**Computed shear modulus, entropy at 298 K, elastic constant C13 and basal-plane thermal expansion coefficient at 300 K for crystals of space group I4/mmm**

This table gives calculated shear modulus, entropy at 298 K, elastic constant C13 and basal-plane thermal expansion coefficient at 300 K for 8 crystals of space group I4/mmm. The calculations used PBEsol and were run in VASP.

| crystal | shear modulus (GPa) | entropy at 298 K (J/(K·mol of atoms)) | C13 (GPa) | basal-plane thermal expansion coefficient at 300 K (×10⁻⁶/K) |
|---|---|---|---|---|
| Sc3AlN4 | 165.1 | 16 | 126 | 14.7 |
| WSi2 | 199.6 | 22 | 102 | 5.9 |
| MoGe2 | 141.7 | 29 | 90 | 7.9 |
| Na2HgO2 | 22.8 | 29 | 23 | 35.7 |
| TaNi2 | 81.3 | 33 | 158 | 7.7 |
| Ca2As | 32.6 | 37 | 21 | 23.1 |
| Ca2Sb | 28.0 | 39 | 19 | 19.7 |
| Rb2HgO2 | 12.4 | 40 | 21 | 39.5 |

Of all entries, WSi2 has the highest shear modulus (199.6 GPa) and Rb2HgO2 the lowest shear modulus (12.4 GPa). On the whole, the shear modulus drops as the basal-plane thermal expansion coefficient at 300 K rises, though not in every case. Sc3AlN4 and TaNi2 run the other way. The basal-plane thermal expansion coefficient at 300 K of Sc3AlN4, at 14.7 ×10⁻⁶/K, is larger than the 7.7 ×10⁻⁶/K of TaNi2, yet the shear modulus of Sc3AlN4 is higher, at 165.1 GPa against 81.3 GPa.